## Crystals of space group Cm: effective electron mass and band gap

14 crystals of space group Cm, each with its effective electron mass and band gap. The numbers come from my optB88-vdW calculations in VASP 6.6.1. Before computing the values, I relaxed the structures with r2SCAN.

| crystal | electron mass (mₑ) | band gap (eV) |
|---|---|---|
| Sc2AlGaSe6 | 0.32 | 0.339 |
| Al2PN | 0.29 | 0.671 |
| Sc2AlGaS6 | 0.40 | 0.689 |
| MgZnCd2Te4 | 0.09 | 0.985 |
| MgZnCd2S4 | 0.17 | 1.582 |
| NbIn2SbO8 | 0.37 | 1.907 |
| Al2GaInO6 | 0.31 | 2.241 |
| In2SiGeO7 | 0.31 | 2.575 |
| ScAl2InO6 | 0.39 | 2.760 |
| Sc2AlGaO6 | 0.64 | 2.802 |
| Ga2SiGeO7 | 0.34 | 2.927 |
| Al3B5N8 | 0.42 | 3.476 |
| Al2SiGeO7 | 0.47 | 3.905 |
| La2SiGeO7 | 0.55 | 4.318 |

The band gap and the effective electron mass tend to rise together in this table. Compare In2SiGeO7 and Sc2AlGaS6. The band gap of In2SiGeO7 is larger (2.575 eV against 0.689 eV), but its effective electron mass, 0.31 mₑ, is smaller than that of Sc2AlGaS6, 0.40 mₑ. I also find MgZnCd2S4 and Sc2AlGaSe6 out of line. With 1.582 eV for MgZnCd2S4 and 0.339 eV for Sc2AlGaSe6, MgZnCd2S4 has the larger band gap. Its effective electron mass, 0.17 mₑ, is still smaller than that of Sc2AlGaSe6, 0.32 mₑ. Crystals that contain oxygen (8 of them) show a mean effective electron mass of 0.42 mₑ. The others show 0.28 mₑ. Sc2AlGaO6 0.64 mₑ, Sc2AlGaS6 0.40 mₑ, Sc2AlGaSe6 0.32 mₑ: one element moves down the periodic table, and the effective electron mass goes down at each step. For ScAl2InO6 and Sc2AlGaO6 the band gap is almost equal (2.760 eV, 2.802 eV). Their effective electron masses differ clearly, 0.39 mₑ and 0.64 mₑ. Some of these crystals exist only on paper. Whether all of them can be made is not something these calculations show.